## Calculated maximum gap near the Fermi level and substitution energy for point defects in crystals that contain aluminium

The table lists the maximum gap near the Fermi level and substitution energy of 19 point defects in crystals that contain aluminium, calculated with PBE in VASP.

| crystal | crystal structure | defect | max. gap near the Fermi level (eV) | substitution energy (eV) |
|---|---|---|---|---|
| ScTa2AlO8 | Imm2 | N-doped, cell of 36 atoms | 2.00 | 5.2 |
| AlGa2N3 | P3m1 | Hg-doped, cell of 24 atoms | 1.05 | 5.0 |
| MgZnAl4O8 | Cm | Sn-doped, cell of 28 atoms | 2.01 | 4.6 |
| AlN | wurtzite | P-doped, cell of 36 atoms | 3.05 | 4.0 |
| ScAlO3 | R32 | In-doped, cell of 40 atoms | 4.16 | 3.8 |
| AlP | Imm2 | Ge-doped, +0.8% biaxial strain in the (110) plane, cell of 32 atoms | 1.22 | 2.4 |
| Al2O3 | C2/m | Ce-doped, cell of 30 atoms | 3.82 | 1.9 |
| Al3B2As3P2 | R3m | C-doped, cell of 30 atoms | 0.69 | 1.0 |
| Al3GaAs3P | R3m | Zn-doped, cell of 32 atoms | 1.29 | 0.9 |
| Al3GaInAs5 | R3m | Sn-doped, cell of 40 atoms | 0.40 | 0.9 |
| AlIn2As2P | P3m1 | Cd-doped, cell of 24 atoms | 0.40 | 0.8 |
| CsAlH4 | Pnma | Co-doped, cell of 24 atoms | 2.27 | 0.8 |
| GaAlAs2 | R3m | Mg-doped, cell of 32 atoms | 0.57 | 0.7 |
| Al5InP6 | Cm | Ga-doped, cell of 24 atoms | 1.67 | 0.5 |
| Al4GaAsP4 | Cm | S-doped, cell of 30 atoms | 1.47 | 0.4 |
| SrAlGaTe4 | I222 | La-doped, cell of 28 atoms | 0.61 | 0.4 |
| Al2AsP | P-4m2 | Ga-doped, cell of 32 atoms | 1.27 | 0.4 |
| Al3GaInN5 | R3m | Zn-doped, cell of 40 atoms | 1.46 | 0.2 |
| AlB2N3 | Imm2 | O-doped, cell of 30 atoms | 2.96 | 0.1 |

The substitution energy peaks at 5.2 eV for N-doped ScTa2AlO8 and bottoms out at 0.1 eV for O-doped AlB2N3. Sorting by the maximum gap near the Fermi level leaves the substitution energy without any clear pattern. The 4 crystals that contain oxygen have a mean substitution energy of 3.9 eV, the others one of 1.2 eV.

The defects are neutral, and their energies refer to atoms exchanged with the pure elements.